Calculations with VASP at the SCAN level furnish the density of states near the Fermi level and Fermi velocity of the 9 crystals that contain platinum collected in the following table. The geometries used here are those obtained from an earlier relaxation with r2SCAN. The mean atomic mass is not a result of the calculations but follows directly from the chemical formula.

| crystal | mean atomic mass (u) | DOS within 0.2 eV of the Fermi level (states/eV per atom) | mean Fermi velocity (×10⁵ m/s) |
|---|---|---|---|
| LaPtSn (half-Heusler) | 151 | 1.87 | 1.68 |
| CoPdPtW (Pmmm) | 136 | 0.97 | 2.91 |
| YPtSn (half-Heusler) | 134 | 0.94 | 3.46 |
| CoPdPtRu (Pmmm) | 115 | 0.82 | 3.92 |
| CuPtW2 (Pmm2) | 157 | 0.47 | 4.35 |
| MnCoPdPt (Pmmm) | 104 | 0.52 | 5.23 |
| FeCoPdPt (Pmmm) | 104 | 0.45 | 5.60 |
| AuPt (R-3m) | 196 | 0.59 | 6.60 |
| PtSi (wurtzite) | 112 | 0.29 | 10.13 |

At 10.13 ×10⁵ m/s, the Fermi velocity of PtSi is the highest in the table, whereas that of LaPtSn, at 1.68 ×10⁵ m/s, is the lowest. The density of states near the Fermi level and the Fermi velocity broadly move in opposite directions: where the one is higher, the other is usually lower. The tendency does not hold for AuPt and CuPtW2. Although the density of states near the Fermi level of AuPt is higher (0.59 states/eV per atom as against 0.47 states/eV per atom), its Fermi velocity of 6.60 ×10⁵ m/s is higher than the 4.35 ×10⁵ m/s of CuPtW2.